### Listing of distance to the site's neighbours, substitution energy and change in volume per atom for germanium-doped crystals that contain phosphorus

Below are 11 germanium-doped crystals that contain phosphorus with their distance to the site's neighbours, substitution energy and change in volume per atom, each calculated in MACE using MACE-MPA-0.

| crystal | crystal structure | defect | mean distance to neighbours (Å) | substitution energy (eV) | change in volume (%) |
|---|---|---|---|---|---|
| BaLiP | P-62m | Ge-doped, cell of 27 atoms | 3.02 | 1.3 | 1.6 |
| NaSnP | Cmc2_1 | Ge-doped, +1% biaxial strain in the (10-10) plane, cell of 24 atoms | 2.87 | 0.7 | 0.8 |
| Y2PCl3 | P4/mmm | Ge-doped, cell of 24 atoms | 2.85 | 1.6 | 1.1 |
| Li2GaPTe | P4/mmm | Ge-doped, cell of 25 atoms | 2.58 | 0.7 | 1.6 |
| BaGaCuP2 | I-4m2 | Ge-doped, cell of 25 atoms | 2.49 | 1.0 | 1.1 |
| Ga3InP4 | Amm2 | Ge-doped, cell of 32 atoms | 2.46 | 0.7 | 0.7 |
| Ga3As2P | P3m1 | Ge-doped, +0.5% biaxial strain in the (0001) plane, cell of 24 atoms | 2.45 | 1.0 | 0.6 |
| In4CdP4S | R3m | Ge-doped, cell of 40 atoms | 2.45 | 0.9 | -1.0 |
| Ga2InP3 | I-4m2 | Ge-doped, cell of 30 atoms | 2.41 | 1.3 | 0.3 |
| GaP | wurtzite | Ge-doped, cell of 36 atoms | 2.41 | 1.1 | 0.9 |
| ZnSiAsP | Cc | Ge-doped, cell of 32 atoms | 2.40 | 0.3 | 0.6 |

Sorting by change in volume per atom roughly sorts by distance to the site's neighbours too: the larger the change in volume per atom, the larger the distance to the site's neighbours, on the whole. Compare Ge-doped BaGaCuP2 with Ge-doped NaSnP: the change in volume per atom of Ge-doped BaGaCuP2 is larger at 1.1 % (against 0.8 %), but its distance to the site's neighbours of 2.49 Å is smaller than the 2.87 Å of Ge-doped NaSnP.

The energies describe neutral defects, with atoms exchanged against the pure elements.